### Crystals of space group P1: shear modulus, lattice parameter b, mean nearest-neighbour distance and bulk modulus from calculation

The shear modulus, lattice parameter b, mean nearest-neighbour distance and bulk modulus shown for these 15 crystals of space group P1 are calculated values, obtained with Stillinger-Weber in LAMMPS.

<table>
<tr><th>crystal</th><th>shear modulus (GPa)</th><th>b (Å)</th><th>mean nearest-neighbour distance (Å)</th><th>bulk modulus (GPa)</th></tr>
<tr><td>Zn2CdHg7Te10</td><td>15.89</td><td>9.0144</td><td>2.736</td><td>44</td></tr>
<tr><td>Zn2Cd3Hg5Te10</td><td>17.03</td><td>9.0249</td><td>2.737</td><td>44</td></tr>
<tr><td>ZnCd3HgTe5</td><td>18.81</td><td>9.0404</td><td>2.740</td><td>45</td></tr>
<tr><td>Zn2Cd3HgTe6</td><td>19.16</td><td>7.7705</td><td>2.701</td><td>46</td></tr>
<tr><td>Cd10Hg2Te10SeS</td><td>20.57</td><td>9.0116</td><td>2.721</td><td>45</td></tr>
<tr><td>Zn3Hg3Se2S4</td><td>28.66</td><td>6.9951</td><td>2.423</td><td>75</td></tr>
<tr><td>Cd4TeSe2S</td><td>29.39</td><td>8.2682</td><td>2.597</td><td>52</td></tr>
<tr><td>ZnCd6HgSe8</td><td>29.60</td><td>7.3618</td><td>2.571</td><td>55</td></tr>
<tr><td>Zn4Cd8Te4Se3S5</td><td>30.29</td><td>8.4110</td><td>2.514</td><td>60</td></tr>
<tr><td>ZnCd4HgSe5S</td><td>30.33</td><td>8.4310</td><td>2.531</td><td>57</td></tr>
<tr><td>Zn4Cd8Te4SeS7</td><td>31.11</td><td>8.3563</td><td>2.502</td><td>61</td></tr>
<tr><td>Cd4TeSeS2</td><td>31.16</td><td>7.4086</td><td>2.572</td><td>54</td></tr>
<tr><td>Zn4TeSe2S</td><td>33.74</td><td>7.7640</td><td>2.436</td><td>79</td></tr>
<tr><td>Zn10TeSe3S6</td><td>33.93</td><td>8.8313</td><td>2.390</td><td>82</td></tr>
<tr><td>Cd12TeSeS10</td><td>37.86</td><td>8.3437</td><td>2.537</td><td>59</td></tr>
</table>

- The largest mean nearest-neighbour distance in the table belongs to ZnCd3HgTe5, at 2.740 Å, and the smallest mean nearest-neighbour distance to Zn10TeSe3S6, at 2.390 Å.
- As a rule, though not without exceptions, the bulk modulus is lower where the mean nearest-neighbour distance is larger.
- ZnCd3HgTe5 and Zn2CdHg7Te10 do not fit the pattern. The mean nearest-neighbour distance of ZnCd3HgTe5, 2.740 Å, is larger than that of Zn2CdHg7Te10, 2.736 Å, but its bulk modulus is higher: 45 GPa versus 44 GPa.

Calculations of this kind do not show whether all of these crystals can be made. Some of them exist only on paper.